The table lists the mean nearest-neighbour distance, Young's modulus, bulk modulus and band gap of 6 crystals of space group F-43m that contain oxygen, calculated with PBE+U in the unnamed plane-wave code.

| crystal | mean nearest-neighbour distance (Å) | Young's modulus (GPa) | bulk modulus (GPa) | band gap (eV) |
|---|---|---|---|---|
| BaSrZrTiO6 | 2.1823 | 237.8 | 158.30 | 2.7 |
| SiGeO4 | 1.6354 | 108.0 | 126.02 | 4.0 |
| TiSiO4 | 1.6619 | 72.0 | 111.16 | 4.1 |
| SnSiO4 | 1.6709 | 61.3 | 104.75 | 2.8 |
| ZrSiO4 | 1.6882 | 56.9 | 102.74 | 4.9 |
| HfGeO4 | 1.7840 | 51.3 | 93.93 | 4.5 |

The Young's modulus ranges from 51.3 GPa for HfGeO4 to 237.8 GPa for BaSrZrTiO6. Sorting the table by Young's modulus and by bulk modulus gives the same sequence of crystals.